**Shear modulus, mean nearest-neighbour distance and formation energy of crystals of four elements**

For 9 crystals of four elements, shear modulus, mean nearest-neighbour distance and formation energy were computed at the PET-OMAD-S level with UPET 0.3.1, as listed below. The mean atomic mass is derived from the composition alone, not from the calculations.

| crystal | shear modulus (GPa) | mean nearest-neighbour distance (Å) | formation energy (eV/atom) | mean atomic mass (u) |
|---|---|---|---|---|
| MgCd2Te2Se (P3m1) | 13 | 2.7112 | -0.60 | 97 |
| YScInN3 (Cmmm) | 109 | 2.2512 | -1.20 | 48 |
| NaLi4Ag3S4 (P-43m) | 17 | 2.5604 | -0.80 | 42 |
| Sc2TaNbN4 (P-6m2) | 153 | 2.1920 | -1.70 | 52 |
| Ta2VCN2 (Pm) | 152 | 2.0582 | -0.86 | 75 |
| Al2Ga2Se5S (Cm) | 24 | 2.4038 | -0.65 | 62 |
| Ba3Zr2Te3S4 (I4mm) | 17 | 2.7560 | -1.54 | 92 |
| Ga3In2AuAs6 (P3m1) | 19 | 2.4903 | -0.14 | 90 |
| Hf2Ru3MoSi3 (Amm2) | 104 | 2.5068 | -0.79 | 93 |

Sc2TaNbN4 has the highest shear modulus in the table, 153 GPa, and MgCd2Te2Se the lowest, 13 GPa. The shear modulus and the mean nearest-neighbour distance tend to move in opposite directions across the table. The trend breaks for Sc2TaNbN4 and Ta2VCN2. Although the shear modulus of Sc2TaNbN4 is higher, at 153 GPa against 152 GPa, its mean nearest-neighbour distance of 2.1920 Å is larger than the 2.0582 Å of Ta2VCN2.